**Computed change in volume per atom and distance to the site's neighbours of point defects in crystals that contain niobium**

Calculations with PET-OMat-S in UPET supplied the change in volume per atom and distance to the site's neighbours of the 10 point defects in crystals that contain niobium shown in the table.

<table>
<tr><th>crystal</th><th>crystal structure</th><th>defect</th><th>change in volume (%)</th><th>mean distance to neighbours (Å)</th></tr>
<tr><td>TaNbO5</td><td>Pmc2_1</td><td>5% N</td><td>0.3</td><td>2.0111</td></tr>
<tr><td>Li2NbBiO6</td><td>R3</td><td>Hf-doped, cell of 40 atoms</td><td>1.0</td><td>2.1048</td></tr>
<tr><td>NbSi3C4</td><td>P3m1</td><td>25% N</td><td>4.9</td><td>2.1357</td></tr>
<tr><td>ZrNbN2</td><td>Pmma</td><td>25% O</td><td>0.7</td><td>2.3153</td></tr>
<tr><td>Hf5Nb3C8</td><td>P4/mmm</td><td>12.5% P</td><td>5.8</td><td>2.4255</td></tr>
<tr><td>TaNbAsP</td><td>Cm</td><td>25% Zr, −0.75% biaxial strain in the (010) plane</td><td>1.1</td><td>2.6392</td></tr>
<tr><td>NbAs2</td><td>C2/m</td><td>4.17% Si</td><td>-0.3</td><td>2.6542</td></tr>
<tr><td>Li2NbAgS4</td><td>P-42m</td><td>6.25% Br</td><td>0.7</td><td>2.8214</td></tr>
<tr><td>Nb3Al</td><td>Pm-3n</td><td>W-doped, cell of 32 atoms</td><td>-0.6</td><td>2.9942</td></tr>
<tr><td>NbAu3Te4</td><td>P-43m</td><td>Pb-doped, cell of 32 atoms</td><td>5.2</td><td>3.0498</td></tr>
</table>

Knowing the change in volume per atom of one of these crystals gives little indication of its distance to the site's neighbours. Among the crystals listed, Pb-doped NbAu3Te4 has the largest distance to the site's neighbours, at 3.0498 Å, and TaNbO5 with 5% N the smallest distance to the site's neighbours, at 2.0111 Å.